The table below lists the longitudinal speed of sound, Young's modulus and basal-plane lattice thermal conductivity at 300 K of 7 crystals that contain silicon, all calculated with r2SCAN in the unnamed plane-wave code.

| crystal | longitudinal speed of sound (km/s) | Young's modulus (GPa) | basal-plane lattice thermal conductivity at 300 K (W/(m K)) |
|---|---|---|---|
| SiO2 (P3_221) | 6.048 | 95 | 5.51 |
| CdSiAs2 (I-42d) | 4.771 | 89 | 8.24 |
| SiSn (R-3m) | 4.565 | 72 | 17.19 |
| Zn2SiGeAs4 (I-4) | 5.183 | 114 | 19.40 |
| Si5Sn (P3m1) | 7.031 | 139 | 59.80 |
| SiGe (R-3m) | 6.558 | 151 | 70.14 |
| Si3N4 (P6_3/m) | 11.593 | 336 | 134.92 |

As a rule, though not without exceptions, the crystals whose basal-plane lattice thermal conductivity at 300 K is higher are also those whose Young's modulus is higher. Not every pair follows this rule. With 17.19 W/(m K) against 5.51 W/(m K), SiSn has a higher basal-plane lattice thermal conductivity at 300 K than SiO2, but its Young's modulus is lower: 72 GPa compared with 95 GPa. The values of basal-plane lattice thermal conductivity at 300 K span the interval between SiO2, at 5.51 W/(m K), and Si3N4, at 134.92 W/(m K).